Calculated shear modulus, Poisson's ratio, longitudinal speed of sound and static permittivity of crystals that contain scandium

The table lists shear modulus, Poisson's ratio, longitudinal speed of sound and static permittivity for 21 crystals that contain scandium, calculated with PBEsol in VASP 6.6.1.

\begin{tabular}{lrrrrr}
\hline
crystal & structure & shear modulus (GPa) & Poisson's ratio & longitudinal speed of sound (km/s) & static relative permittivity \\
\hline
ScGa2In3N6 & C2/m & 104.2 & 0.27 & 6.685 & 54.7 \\
YScInN3 & Imm2 & 105.6 & 0.26 & 7.143 & 52.9 \\
Sc2AlInN4 & P2/m & 129.6 & 0.25 & 8.378 & 50.7 \\
ScAlIn2N4 & Cm & 116.2 & 0.25 & 7.304 & 43.5 \\
ScAlIn2N4 & P2/m & 117.7 & 0.26 & 7.373 & 41.9 \\
LuY2ScO6 & P-6m2 & 68.1 & 0.31 & 6.465 & 33.1 \\
ScNbO4 & P2/c & 65.4 & 0.33 & 7.349 & 26.3 \\
ScTaO4 & P2/c & 74.4 & 0.32 & 6.396 & 23.3 \\
LuYScAlO6 & R3 & 79.1 & 0.30 & 6.734 & 17.4 \\
LuScO3 & R3m & 63.7 & 0.33 & 6.058 & 17.2 \\
Sc2GaInO6 & Cm & 47.7 & 0.31 & 5.813 & 16.1 \\
CsScSe2 & R-3m & 25.6 & 0.25 & 3.936 & 15.9 \\
Sc2GaCu3O6 & C2/m & 48.0 & 0.36 & 6.498 & 13.1 \\
Sc2AsPO8 & I-4m2 & 75.6 & 0.30 & 8.018 & 13.0 \\
ScInN2 & Pmc2\_1 & 43.7 & 0.36 & 6.120 & 12.6 \\
Sc2AlAg3O6 & C2/m & 46.3 & 0.36 & 5.949 & 12.5 \\
ScGaInN3 & Imm2 & 54.2 & 0.34 & 6.388 & 12.4 \\
ScInN2 & I-42d & 43.8 & 0.36 & 6.163 & 12.3 \\
Sc3AlN4 & P-43m & 49.0 & 0.36 & 8.095 & 12.0 \\
ScAl2Ag3O6 & C2/m & 54.7 & 0.34 & 6.141 & 11.9 \\
ScAl3N4 & Cm & 81.0 & 0.30 & 9.312 & 10.2 \\
\hline
\end{tabular}

The static permittivity is highest for ScGa2In3N6 (54.7) and lowest for ScAl3N4 (10.2). On the whole, the static permittivity is lower for crystals whose Poisson's ratio is higher. Not every pair fits. Although the Poisson's ratio of Sc2GaCu3O6 is higher than that of ScAl3N4 (0.36, 0.30), its static permittivity, 13.1, is higher than the 10.2 of ScAl3N4.